## Crystals that contain gold: formation energy, shear modulus and bulk modulus

For 10 crystals that contain gold, the formation energy, shear modulus and bulk modulus were computed with PET-OMat-S, using UPET. The results are given in the table. No calculation was needed for the mean atomic mass, since it follows from the formula.

```
crystal             formation energy (eV/atom)  mean atomic mass (u)  shear modulus (GPa)  bulk modulus (GPa)
Au4W (I4/m)                              0.392                194.34                17.53              161.94
Na4Au3PdPb4 (C222)                      -0.261                134.84                11.50               41.95
Co3AuSn4 (C2/m)                         -0.071                106.08                36.02              106.72
Fe2Co3Au3 (Pmmm)                         0.130                109.92                61.43              162.98
AuPt3 (Cu3Au type)                       0.052                195.55                38.49              204.42
CoAuSi2 (Pmn2_1)                        -0.113                 78.02                28.65              144.85
In2AgAuPd2 (P-6m2)                      -0.264                124.55                13.05              102.12
InAu2Pd (P4/mmm)                        -0.292                153.79                25.86              122.94
In4AgAu (P4/mmm)                        -0.150                127.35                17.40               46.02
Au3Pd2 (C2/m)                           -0.100                160.75                31.95              149.80
```

Crystals with a higher bulk modulus mostly have a higher shear modulus as well, though this is a tendency and not a strict rule. Au4W and Co3AuSn4 go against this trend. Au4W has the higher bulk modulus of the two (161.94 GPa against 106.72 GPa), yet its shear modulus (17.53 GPa) is lower than that of Co3AuSn4 (36.02 GPa).

Although the bulk modulus of Au4W (161.94 GPa) is close to that of Fe2Co3Au3 (162.98 GPa), their shear moduli differ clearly, at 17.53 GPa and 61.43 GPa. Of all the crystals listed, AuPt3 has the highest bulk modulus, at 204.42 GPa. The lowest value belongs to Na4Au3PdPb4, at 41.95 GPa. The mean bulk modulus is 90.36 GPa for the 3 crystals that contain indium and 138.95 GPa for all others.